Computed density of states near the Fermi level, defect formation energy and outward shift of the neighbours for point defects in crystals that contain zirconium

The table below lists the density of states near the Fermi level, defect formation energy and outward shift of the neighbours of 11 point defects in crystals that contain zirconium, all calculated with r2SCAN in VASP.

```
crystal,crystal structure,defect,DOS within 0.4 eV of the Fermi level (states/eV per atom),defect formation energy (eV),mean outward shift of neighbours (Å)
Zr5CN4,C2/m,"Zr vacancy (next to 6 N), cell of 29 atoms",0.2,2.944,0.134
ZrTiCN,P4/mmm,"N vacancy, cell of 31 atoms",0.3,2.875,0.132
Zr2Hf2C3N,R-3m,"C vacancy (next to 3 Hf and 3 Zr), cell of 31 atoms",0.2,2.399,0.066
ZrTa2C3,P2/m,"Ta vacancy (site 3 of 3), cell of 23 atoms",0.2,5.729,0.059
Zr2HfTiN4,Pmm2,"N vacancy (site 3 of 4), cell of 31 atoms",0.4,3.611,0.056
ZrNbCN,P4/mmm,"N vacancy, cell of 31 atoms",0.4,3.288,0.052
CaLi2ZrAs4,P4mm,"As-on-Li antisite, cell of 32 atoms",0.2,1.604,0.051
ZrRuP,P-62m,"P-on-Ru antisite, cell of 27 atoms",0.4,1.309,0.006
Zr3Au,Pm-3n,"Au-on-Zr antisite, cell of 32 atoms",0.9,1.467,-0.012
LiMg14Zr,Amm2,"Mg vacancy (site 1 of 7), cell of 31 atoms",0.5,0.896,-0.023
ZrTaSi2,R-3m,"Zr vacancy, cell of 27 atoms",0.5,3.650,-0.158
```

Where the outward shift of the neighbours is larger, the density of states near the Fermi level is usually lower. One pair that breaks the pattern is the N vacancy in ZrTiCN and the As-on-Li antisite in CaLi2ZrAs4. Although the N vacancy in ZrTiCN has a larger outward shift of the neighbours (0.132 Å, compared with 0.051 Å for the As-on-Li antisite in CaLi2ZrAs4), its density of states near the Fermi level is higher (0.3 states/eV per atom, compared with 0.2 states/eV per atom). Of all the crystals here, the Zr vacancy in Zr5CN4 has the largest outward shift of the neighbours, at 0.134 Å, and the Zr vacancy in ZrTaSi2 the smallest outward shift of the neighbours, at -0.158 Å. Averaged over the 5 crystals that contain carbon, the outward shift of the neighbours is 0.089 Å. For the others, it is -0.013 Å. All defects considered are neutral. Their energies are given for atoms swapped with the pure elements.